We calculated the band gaps of 13 crystals that contain nitrogen. The method was PBEsol+D3. The calculations ran in GPAW 26.7.0. Structure relaxation was done separately, with PBE. The mean atomic mass was not calculated. It is taken from the formula.

| crystal | structure | mean atomic mass (u) | band gap (eV) |
|---|---|---|---|
| GaInAsN | Pmm2 | 68.37 | 0.00 |
| In8AsN7 | Cm | 68.22 | 0.00 |
| Cu3Ag3N2 | P-4m2 | 67.78 | 0.50 |
| Ga4AsN3 | Pmm2 | 49.48 | 0.00 |
| Ga2PN | P3m1 | 46.11 | 0.00 |
| Cu2NF | P-4m2 | 40.02 | 0.00 |
| Ge2SiN4 | Cc | 32.77 | 2.27 |
| MgZnSiGeN4 | P1 | 30.80 | 2.74 |
| BaNa2MgN2O8 | P-3 | 25.97 | 4.27 |
| Ca2HN | P-3m1 | 23.79 | 1.57 |
| MgSiN2 | Pna2_1 | 20.10 | 3.93 |
| MgSiN2 | P3m1 | 20.10 | 1.49 |
| Si3N4 | P6_3/m | 20.04 | 4.11 |

Split the table into two groups. The 4 crystals that contain magnesium have a mean band gap of 3.11 eV. The rest have a mean of 0.94 eV. The band gap and the mean atomic mass tend to move in opposite directions. There may be exceptions. The tendency does not hold for Cu3Ag3N2 and Cu2NF. The band gap of Cu3Ag3N2 is 0.50 eV, that of Cu2NF is 0.00 eV. The mean atomic mass of Cu3Ag3N2 is 67.78 u, that of Cu2NF is 40.02 u, so it is higher for Cu3Ag3N2.